### Distance to the site's neighbours and substitution energy for a set of molybdenum-doped crystals

Here we present distance to the site's neighbours and substitution energy for 11 molybdenum-doped crystals, all calculated with PET-OMAD-S in UPET.

| crystal | crystal structure | defect | mean distance to neighbours (Å) | substitution energy (eV) |
|---|---|---|---|---|
| HfNbC2 | R-3m | Mo-doped, cell of 28 atoms | 2.24 | 1.5 |
| Nb | bcc | Mo-doped, cell of 32 atoms | 2.78 | -0.2 |
| Pt | fcc | Mo-doped, cell of 27 atoms | 2.72 | -1.9 |
| KNbO3 | Amm2 | Mo-doped, cell of 30 atoms | 1.94 | 2.7 |
| Re | hcp | Mo-doped, cell of 36 atoms | 2.76 | 0.4 |
| Ta2RuW | P4/mmm | Mo-doped, cell of 32 atoms | 2.74 | 0.8 |
| TiTaAl6 | Cmmm | Mo-doped, cell of 32 atoms | 2.79 | 0.1 |
| Nb2AsP | Cm | Mo-doped, cell of 24 atoms | 2.53 | 0.8 |
| Nb2PC | P6_3/mmc | Mo-doped, cell of 32 atoms | 2.18 | 1.1 |
| TiNbSi2 | Immm | Mo-doped, cell of 32 atoms | 2.75 | 0.4 |
| TaNb3C3 | R3m | Mo-doped, +1.5% biaxial strain in the (0001) plane, cell of 28 atoms | 2.13 | 0.5 |

Among these crystals, Mo-doped KNbO3 has the highest substitution energy (2.7 eV) and Mo-doped Pt the lowest (-1.9 eV). The substitution energy and the distance to the site's neighbours broadly move in opposite directions: where the substitution energy is higher, the distance to the site's neighbours is mostly smaller. Compare Mo-doped Re and Mo-doped Pt: the substitution energy is higher for Mo-doped Re (0.4 eV against -1.9 eV), while the distance to the site's neighbours of Mo-doped Re is larger (2.76 Å against 2.72 Å). On average, the substitution energy is 1.0 eV for the 7 crystals that contain niobium and -0.1 eV for the others. The defects carry no charge, and their energies are taken relative to the pure elements as the source and sink of atoms.